Elastic constant C44, elastic constant C12 and Young's modulus of crystals that contain vanadium

This table lists the elastic constant C44, elastic constant C12 and Young's modulus of 10 crystals that contain vanadium, calculated with MACE-MPA-0 in MACE 0.3.16.

| crystal | C44 (GPa) | C12 (GPa) | Young's modulus (GPa) |
|---|---|---|---|
| Ti2V2WC5 (R-3m) | 226 | 192.20 | 467.9 |
| Ta2NbVC4 (P4/mmm) | 163 | 160.87 | 508.9 |
| TiVN (P4/nmm) | 106 | 126.82 | 300.4 |
| VWGe4 (P4/mmm) | 102 | 94.88 | 251.0 |
| VCrO3 (R-3) | 84 | 170.97 | 208.5 |
| VAlC2 (P6_3mc) | 70 | 161.75 | 201.8 |
| VCoN2 (R-3m) | 59 | 203.64 | 112.2 |
| ZrVSiN (R3m) | 50 | 88.61 | 101.0 |
| ZrVC2 (R3m) | 47 | 152.68 | 141.5 |
| Cs4VBiCl12 (R-3m) | 4 | 3.97 | 10.1 |

Crystals with a higher elastic constant C44 tend to have a higher Young's modulus as well, although the relation is not strict. Ti2V2WC5 and Ta2NbVC4 run against the tendency: with an elastic constant C44 of 226 GPa against 163 GPa, Ti2V2WC5 has the higher elastic constant C44, whereas its Young's modulus, 467.9 GPa against 508.9 GPa, is lower. Averaged over the 4 crystals that contain carbon, the Young's modulus is 330.0 GPa, while the remaining crystals average 163.9 GPa. These calculations do not indicate which of the crystals can actually be made. Some of the entries exist only on paper.